This table gives calculated values of formation energy, volume per atom and density for 9 crystals of the Cu3Au type that contain lead. The calculations were done with PBE in GPAW. Bear in mind that the mean atomic mass needs no calculation of this kind, since it comes straight from the formula.

| crystal | formation energy (eV/atom) | volume per atom (Å³) | mean atomic mass (u) | density (g/cm³) |
|---|---|---|---|---|
| Ca3Pb | -0.39 | 32.79 | 81.9 | 4.1 |
| SrPb3 | -0.36 | 32.09 | 177.3 | 9.2 |
| LaPb3 | -0.46 | 30.67 | 190.1 | 10.3 |
| CaPb3 | -0.33 | 30.49 | 165.4 | 9.0 |
| MgPb3 | -0.02 | 29.33 | 161.5 | 9.1 |
| AlPb3 | 0.17 | 29.01 | 162.1 | 9.3 |
| Ga3Pb | 0.06 | 22.63 | 104.1 | 7.6 |
| Al3Pb | 0.28 | 21.48 | 72.0 | 5.6 |
| Pt3Pb | -0.09 | 17.56 | 198.1 | 18.7 |

The largest volume per atom in this table is that of Ca3Pb, 32.79 Å³, while the smallest is that of Pt3Pb, 17.56 Å³. As a rule, crystals with a higher formation energy have a smaller volume per atom, though there are exceptions.

Compared with Pt3Pb, AlPb3 has the higher formation energy (0.17 eV/atom against -0.09 eV/atom), yet its volume per atom of 29.01 Å³ is larger than the 17.56 Å³ of Pt3Pb. Look at MgPb3 29.33 Å³, CaPb3 30.49 Å³, SrPb3 32.09 Å³. Here one element is replaced by the next one down its group each time, and the volume per atom goes up with every step.

As a rule, PBE gives volumes a little above the measured ones, and therefore densities a little below them.